What the table holds is the minimum direct gap, Poisson's ratio and maximum zone-centre phonon frequency without LO shift of 6 crystals of space group P6_3/mmc that contain nitrogen, and every value comes from a PBEsol calculation run in the unnamed plane-wave code.

```
crystal  minimum direct gap (eV)  Poisson's ratio  max. phonon at Γ, no LO shift (cm⁻¹)
MgWN2                        1.7             0.20                                790.96
Hf2SN2                       1.9             0.31                                625.26
YN                           0.9             0.33                                436.95
ZnWN2                        1.6             0.32                                727.51
ScN                          1.1             0.32                                502.40
ZnMoN2                       1.5             0.32                                723.86
```

Most of the time, the crystal with the larger minimum direct gap is the one with the lower Poisson's ratio. One exception is Hf2SN2 against MgWN2: Hf2SN2 has the larger minimum direct gap (1.9 eV against 1.7 eV), yet its Poisson's ratio is higher, 0.31 against 0.20. Nothing in the table has a Poisson's ratio above that of YN, 0.33, or below that of MgWN2, 0.20.